In the table that follows, each of 13 films that contain ruthenium is listed with its density of states near the Fermi level and work function, as calculated in VASP 6.6.1 with r2SCAN. Before these calculations, the structures were relaxed with PBEsol, a different method.

```
crystal,crystal structure,film,DOS within 0.2 eV of the Fermi level (states/eV per atom),work function (eV)
Al2Ru(10-10),CdI2 type,9.9 Å,0.55,4.3
Fe3Ni5Ru2(110),–,"9 Å, Ru at the surface",0.67,4.8
AgRu(11-20),WC type,5.4 Å,1.13,4.5
Ru2SiGe(110),P4/mmm,4.2 Å,0.71,4.8
BaRu2As2(101),I4/mmm,7.8 Å,0.82,4.2
PtRu2(0001),–,"13 Å, Pt at the surface",0.91,5.5
ZrRu2(10-10),P6_3/mmc,8.9 Å,1.33,3.9
TiNb3Al2Ru6(10-10),P-3m1,7.5 Å,0.62,4.0
Al2RhRu(110),–,"10 Å, Al at the surface",0.53,4.8
RuMoGe2(100),P2_1,9.8 Å,0.71,4.6
TaAlRu2(110),P4/mmm,6.5 Å,0.66,4.7
TiRuO4(110),I4_1md,6.9 Å,0.74,6.5
Al6Co2RhRu3(100),P2/m,6.2 Å,0.74,4.8
```

The density of states near the Fermi level ranges from 0.53 states/eV per atom for Al2RhRu(110) up to 1.33 states/eV per atom for ZrRu2(10-10). If we compare the density of states near the Fermi level with the work function, no clear pattern emerges from these crystals. For the 5 crystals that contain aluminium, the density of states near the Fermi level averages 0.62 states/eV per atom, whereas the remaining crystals have a mean of 0.88 states/eV per atom.